The following table gathers calculated distance to the site's neighbours and change in volume per atom for 11 point defects in crystals that contain antimony. The calculations were performed in UPET 0.3.1 at the PET-OMat-S+D3(BJ) level.

\begin{tabular}{lrrrr}
\hline
crystal & crystal structure & defect & mean distance to neighbours (Å) & change in volume (\%) \\
\hline
SbI3 & R-3 & 25\% Zn & 2.8487 & -5.27 \\
Sb2Se3 & Pnma & 6.25\% Ti & 2.6879 & -3.41 \\
AlGaIn2SbAs3 & Pm & Fe-doped, cell of 32 atoms & 2.4281 & -0.85 \\
Sb2S3 & Pnma & 4.17\% P & 2.5991 & -0.40 \\
Ga7SbAs3P3 & Imm2 & Si-doped, cell of 28 atoms & 2.3454 & -0.32 \\
Al3GaSb3As & R3m & 8.33\% Sn & 2.6120 & 0.26 \\
AlInSbP & P3m1 & 11.1\% Si & 2.5280 & 0.48 \\
AlSb & Pa-3 & Hg-doped, cell of 32 atoms & 2.8122 & 0.64 \\
AlInSbAs & R3m & Pb-doped, cell of 32 atoms & 2.8339 & 0.75 \\
Na3Sb & P6\_3/mmc & Bi-doped, cell of 24 atoms & 3.2825 & 0.99 \\
Al5SbAs2P2 & Imm2 & Ge-doped, cell of 30 atoms & 2.4288 & 1.06 \\
\hline
\end{tabular}

Within this table, the change in volume per atom and the distance to the site's neighbours show no clear relation to one another. Of the crystals in the table, Bi-doped Na3Sb has the largest distance to the site's neighbours, at 3.2825 Å, and Si-doped Ga7SbAs3P3 the smallest, at 2.3454 Å. Averaged over the 3 crystals that contain phosphorus, the distance to the site's neighbours is 2.4341 Å, compared with 2.7630 Å for the others.